The following table gathers 14 crystals of space group P3m1, together with their formation energy, mean nearest-neighbour distance and minimum direct gap as calculated at the optB88-vdW level in SIESTA 5.4.2. The column with the mean atomic mass is derived from the formula and does not come from the calculations.

\begin{tabular}{lrrrr}
\hline
crystal & mean atomic mass (u) & formation energy (eV/atom) & mean nearest-neighbour distance (Å) & minimum direct gap (eV) \\
\hline
SiPbN2 & 66 & -0.281 & 1.916 & 1.2 \\
HfSiC2 & 58 & -0.178 & 1.974 & 1.3 \\
GaInP2 & 62 & -0.272 & 2.455 & 0.3 \\
Pb2SbAsTe5 & 139 & -0.214 & 3.132 & 0.3 \\
ZnBeO2 & 27 & -2.178 & 1.733 & 2.3 \\
Ge2SbAsTe5 & 109 & -0.082 & 3.007 & 0.4 \\
ScAlN2 & 25 & -1.926 & 1.972 & 3.1 \\
Be2CdHgS4 & 57 & -0.761 & 2.264 & 0.7 \\
AlGa2AsP2 & 51 & -0.492 & 2.420 & 1.1 \\
In4Se3S & 91 & -0.581 & 2.675 & 0.2 \\
Al2GaAsP2 & 43 & -0.605 & 2.419 & 1.5 \\
Zn6Te2Se3S & 76 & -0.624 & 2.472 & 0.4 \\
Al4Se3S & 47 & -0.929 & 2.458 & 2.0 \\
Sn2SbAsTe5 & 119 & -0.177 & 3.103 & 0.3 \\
\hline
\end{tabular}

If you plot the formation energy against the mean atomic mass, most points follow a rising trend, so a higher mean atomic mass usually means a higher formation energy. You can see an exception in In4Se3S and HfSiC2: In4Se3S has the higher mean atomic mass of the two, 91 u compared with 58 u, and still its formation energy (−0.581 eV/atom) is lower than that of HfSiC2 (−0.178 eV/atom).